For 12 crystals of three elements, the minimum direct gaps were calculated with r2SCAN+rVV10 using VASP 6.6.1. The values are given below. The crystal structures had been relaxed beforehand with r2SCAN, a different method from the one used here. Unlike the other columns, the mean atomic mass is taken from the formula rather than from the calculations.

| crystal | structure | mean atomic mass (u) | minimum direct gap (eV) |
|---|---|---|---|
| AlGa4N5 | I-4m2 | 37.6 | 2.55 |
| FeBO3 | R-3c | 22.9 | 1.67 |
| SrZrO3 | P4mm | 45.4 | 4.22 |
| InTlTe2 | I4/mcm | 143.6 | 1.06 |
| YInN2 | I4_1/amd | 57.9 | 1.78 |
| Ca3SeS2 | P-6m2 | 43.9 | 2.97 |
| Hf3TiO8 | Immm | 59.3 | 2.99 |
| Si2BP | I-42d | 24.5 | 0.53 |
| MnGeO3 | R-3 | 35.1 | 2.11 |
| BaZrO3 | cubic perovskite | 55.3 | 3.93 |
| Mg2ZnO3 | P6_3/mmc | 27.0 | 3.05 |
| CuPN2 | I-42d | 30.6 | 2.40 |

The largest minimum direct gap in the table is found for SrZrO3 (4.22 eV), and the smallest minimum direct gap for Si2BP (0.53 eV). When minimum direct gap is compared with mean atomic mass, no clear pattern is found for these crystals. Of the crystals listed, 6 contain oxygen. Their mean minimum direct gap is 3.00 eV, against 1.88 eV for the remainder.